# Calculated work function and surface energy of films with (101) faces that contain bismuth

The following table gathers 8 films with (101) faces that contain bismuth. For each of them, the work function and surface energy were obtained by calculation with PBEsol in VASP.

| crystal | crystal structure | film | work function (eV) | surface energy (J/m²) |
|---|---|---|---|---|
| Y2BiO2(101) | I4/mmm | 7.4 Å | 2.78 | 1.0 |
| Ce2BiO2(101) | I4/mmm | 7.6 Å | 2.11 | 1.0 |
| Gd2BiO2(101) | I4/mmm | 11.2 Å | 2.25 | 0.9 |
| La2BiO2(101) | I4/mmm | 11.6 Å | 1.73 | 0.8 |
| RbFe2Bi2(101) | I4/mmm | 10.5 Å | 3.01 | 0.6 |
| FeBi2(101) | I4/mcm | 6.5 Å | 4.16 | 0.5 |
| CuBi2(101) | I4/mcm | 11.0 Å | 4.08 | 0.4 |
| InBi(101) | P4/nmm | 13.8 Å | 4.04 | 0.4 |

The work function spans a range from 1.73 eV for La2BiO2(101) up to 4.16 eV for FeBi2(101). As a broad tendency, the crystals with the higher surface energy are those with the smaller work function, but the tendency admits exceptions. Y2BiO2(101) is an exception: its surface energy is higher than that of La2BiO2(101) (1.0 J/m² against 0.8 J/m²), yet its work function is larger, 2.78 eV against 1.73 eV. Averaged over the 4 crystals that contain oxygen, the work function comes to 2.22 eV, compared with 3.82 eV for the rest.